Crystals that contain nitrogen and their calculated Debye temperature, maximum zone-centre phonon frequency without LO shift, volume per atom and elastic constant C13

For 16 crystals that contain nitrogen, I computed the Debye temperature, maximum zone-centre phonon frequency without LO shift, volume per atom and elastic constant C13 with UPET at the PET-OMat-S+D3(BJ) level, and the results are collected in the following table.

```
crystal             elastic Debye temperature (K)  max. phonon at Γ, no LO shift (cm⁻¹)  volume per atom (Å³)  C13 (GPa)
BN (wurtzite)                                1899                               1128.32                  5.87         32
MgPbN2 (R-3m)                                 464                                489.05                 12.41         54
Si3Ge3N8 (R-3m)                               975                                897.69                  9.09         82
Sc2Al2InN5 (R-3m)                             796                                709.30                 10.30         84
AlGa2In3N6 (P3m1)                             477                                737.90                 13.40         86
AlN (wurtzite)                                929                                721.50                 10.40         92
Sc3In2N5 (R-3m)                               628                                640.93                 11.81         96
ScAlGaN3 (P3m1)                               799                                701.15                  9.67         99
ScInN2 (P-4m2)                                397                                583.48                 15.03        111
Sc4InN5 (I4/m)                                750                                554.09                 11.52        113
YInN2 (I4_1/amd)                              513                                498.41                 13.63        119
Sc2AlGaN4 (P4/mmm)                            850                                735.89                 10.25        119
ZnSiN2 (R-3m)                                 653                                734.06                  8.56        133
YAlGa2N4 (I-4)                                490                                640.47                 12.63        135
ScAl2InN4 (P4/mmm)                            788                                750.74                 10.35        136
AlGa2BN4 (P-42m)                              822                                751.17                  9.64        158
```

Among these crystals, the Debye temperature reaches its maximum of 1899 K for BN and its minimum of 397 K for ScInN2. A larger volume per atom usually goes with a lower Debye temperature in this table. Compared with ZnSiN2, AlN has a larger volume per atom, 10.40 Å³ against 8.56 Å³. Its Debye temperature, however, is higher: 929 K for AlN and 653 K for ZnSiN2.